**Films that contain sulfur: surface energy, electron affinity, band gap and ionisation energy**

Calculated values of surface energy, electron affinity, band gap and ionisation energy for 7 films that contain sulfur follow. Method: PBEsol. Program: GPAW 26.7.0.

```
crystal	crystal structure	film	surface energy (J/m²)	electron affinity (eV)	band gap (eV)	ionisation energy (eV)
CsLuS2(11-20)	P6_3/mmc	3.9 Å	0.389	2.175	2.894	5.069
BaS(110)	rock salt	20.2 Å	0.720	2.292	1.561	3.853
Rb2S3(100)	Cmc2_1	3.7 Å	0.267	2.835	1.722	4.557
Zn3TeSeS(100)	Imm2	6.1 Å	0.417	3.787	1.472	5.260
CuAgS(100)	Cmcm	5.8 Å	0.387	3.833	1.617	5.450
Lu2S3(0001)	R-3c	9.0 Å	0.243	4.709	2.326	7.035
TiSnS4(110)	Imma	12.5 Å	0.334	5.578	0.442	6.019
```

In most cases, the ionisation energy is higher where the electron affinity is larger. BaS(110) runs against this: its electron affinity is larger than that of CsLuS2(11-20) (2.292 eV against 2.175 eV), yet its ionisation energy is lower (3.853 eV against 5.069 eV). BaS(110) sits at the bottom in ionisation energy with 3.853 eV. Lu2S3(0001) sits at the top with 7.035 eV.